The 10 crystals of space group Imm2 that contain carbon in the table were treated with PBE in VASP, and their volume per atom, formation energy and maximum atomic spin moment are given as calculated. Unlike the other columns, the mean atomic mass comes from the formula, not from the calculations.

```
crystal      volume per atom (Å³)  mean atomic mass (u)  formation energy (eV/atom)  max. spin moment of an atom (μB)
Nb6V3Ni3C2                   13.9                    65                       -0.33                              0.00
Ta6V3Fe3C2                   13.7                   102                       -0.33                              1.80
Ta6V3Ni3C2                   13.7                   103                       -0.40                              0.00
Ta6V3Co3C2                   13.6                   103                       -0.40                              0.18
Nb6Mn3Ni3C2                  13.3                    66                       -0.29                              0.75
Ta6Cr3Co3C2                  13.2                   103                       -0.34                              0.01
LuTiFe11C                    12.3                    61                       -0.11                              2.54
V2Au2IrC5                    10.8                    75                        0.46                              0.00
Mn19Cr4B2C4                   9.8                    46                       -0.13                              2.24
Mn19Fe4C6                     9.7                    46                       -0.06                              2.57
```

Ordered by formation energy, the crystals fall roughly into the reverse order of mean atomic mass. One departure from this trend concerns V2Au2IrC5 and Mn19Cr4B2C4. Although the formation energy of V2Au2IrC5 is higher (0.46 eV/atom versus -0.13 eV/atom), its mean atomic mass is higher (75 u versus 46 u). The 4 crystals that contain tantalum have a mean formation energy of -0.37 eV/atom, the others one of -0.08 eV/atom. PBE tends to give slightly larger volumes than measured, which makes the densities slightly too low. Not all of these crystals need be realizable, since calculations of this kind do not address synthesis, and some exist only on paper.